Calculated density of states near the Fermi level and work function of films with (110) faces

Each row of the table belongs to one of 8 films with (110) faces and gives density of states near the Fermi level and work function, calculated with RPBE in GPAW. The crystal structures were relaxed beforehand with another method, PBEsol.

```
crystal     crystal structure                     film  DOS within 0.2 eV of the Fermi level (states/eV per atom)  work function (eV)
CdSe(110)           rock salt                   12.0 Å                                                        0.1               4.830
NbC(110)                    –  13 Å, Nb at the surface                                                        0.4               3.701
AlNi(110)           CsCl type                   10.1 Å                                                        0.5               4.653
W(110)                      –   11 Å, W at the surface                                                        0.7               4.629
Au2W3(110)                  –  11 Å, Au at the surface                                                        0.7               4.843
RuSi(110)           CsCl type                    4.1 Å                                                        0.8               4.656
W3Mo2(110)                  –  11 Å, Mo at the surface                                                        0.8               4.310
TiAu(110)                Pmma                    7.3 Å                                                        1.0               3.848
```

Across the table, the density of states near the Fermi level and the work function vary without a clear connection.